### Table of crystals of three elements with mean nearest-neighbour distance and maximum atomic spin moment

Here are 6 crystals of three elements with their mean nearest-neighbour distance and maximum atomic spin moment. These values come from PBE calculations run in VASP. Unlike the other columns, the mean atomic mass is simply worked out from the formula.

| crystal | structure | mean nearest-neighbour distance (Å) | max. spin moment of an atom (μB) | mean atomic mass (u) |
|---|---|---|---|---|
| MgCoO2 | Ama2 | 1.95 | 2.53 | 29 |
| Fe2NiCu | P4/mmm | 2.52 | 2.65 | 58 |
| MnPtSe2 | P-3m1 | 2.66 | 3.73 | 102 |
| FePtSb | P-62m | 2.69 | 2.63 | 124 |
| MnCd2Cu | P4/mmm | 2.80 | 3.72 | 86 |
| CsFeTe2 | C2/c | 2.89 | 2.96 | 111 |

As a rough rule, crystals with a larger mean nearest-neighbour distance here also tend to have a higher mean atomic mass, though not in every case. MnCd2Cu and MnPtSe2 go against the trend. The mean nearest-neighbour distance is larger for MnCd2Cu (2.80 Å versus 2.66 Å), but the mean atomic mass of MnCd2Cu (86 u) is lower than that of MnPtSe2 (102 u). Of all the entries, MgCoO2 has the smallest mean nearest-neighbour distance (1.95 Å), while CsFeTe2 has the largest (2.89 Å).